Crystals that contain tellurium, mean nearest-neighbour distance, band gap and density

The table lists the mean nearest-neighbour distance, band gap and density of 7 crystals that contain tellurium, calculated with MS0 in VASP. The mean atomic mass is not a calculated result. It follows from the formula.

| crystal | structure | mean atomic mass (u) | mean nearest-neighbour distance (Å) | band gap (eV) | density (g/cm³) |
|---|---|---|---|---|---|
| CdTe | zinc blende | 120.0 | 2.828 | 0.952 | 5.721 |
| Mg2Zn2TeS3 | P3m1 | 50.4 | 2.437 | 0.774 | 3.556 |
| GaAgTe2 | I-42d | 108.2 | 2.670 | 0.430 | 5.984 |
| CdTe | P3_121 | 120.0 | 2.851 | 0.312 | 6.412 |
| AgBiTe2 | P4/mmm | 143.0 | 3.066 | 0.000 | 8.220 |
| TlAgHg2Te4 | I-42m | 153.0 | 2.776 | 0.000 | 7.434 |
| Zn2Cd2TeS3 | P3m1 | 72.4 | 2.460 | 0.000 | 4.879 |

A higher mean atomic mass generally goes with a higher density. Compare CdTe (zinc blende) with GaAgTe2: the mean atomic mass is 120.0 u and 108.2 u, so CdTe (zinc blende) has the higher mean atomic mass. The density of CdTe (zinc blende) (5.721 g/cm³) is nevertheless lower than that of GaAgTe2 (5.984 g/cm³). Why is CdTe (zinc blende) less dense than GaAgTe2 despite its heavier atoms? Its volume per atom is 34.83 Å³, that of GaAgTe2 is 30.03 Å³. As density is the ratio of mean atomic mass to volume per atom, the larger volume per atom of CdTe (zinc blende) explains the result. The highest density belongs to AgBiTe2 (8.220 g/cm³), the lowest density to Mg2Zn2TeS3 (3.556 g/cm³).